Crystals that contain titanium and their calculated minimum direct gaps

The table below lists the minimum direct gaps of 12 crystals that contain titanium, as calculated with AM05 in VASP 6.6.1. The mean atomic mass is given for reference. It is determined by the formula rather than by the calculations. It should be borne in mind that calculations of this kind do not show whether all of these crystals can be made. Some of them exist only on paper.

```
crystal             mean atomic mass (u)  minimum direct gap (eV)
BaSrZrTiO6 (P4mm)                   46.0                      2.2
Sr2ZrTiO6 (I4/m)                    41.0                      2.7
ZrTiPb2O6 (I4mm)                    64.9                      2.6
TiSnPb2O6 (Amm2)                    67.7                      2.2
ZrTiPb2O6 (P4/mmm)                  64.9                      2.2
Sr3Ti2O7 (I4/mmm)                   39.2                      2.1
BaTiO3 (R3m)                        46.6                      2.8
Sr2TiSnO6 (P4/mmm)                  43.8                      2.3
BaTiO3 (P4mm)                       46.6                      2.2
BaCaZrTiO6 (P4mm)                   41.2                      2.1
Ca2ZrTiO6 (P4/mmm)                  31.5                      2.5
TiSn3Se2S6 (Cm)                     62.9                      0.3
```

No clear tendency links the minimum direct gap with the mean atomic mass in this set of crystals. The minimum direct gap ranges from 0.3 eV for TiSn3Se2S6 to 2.8 eV for BaTiO3 (R3m).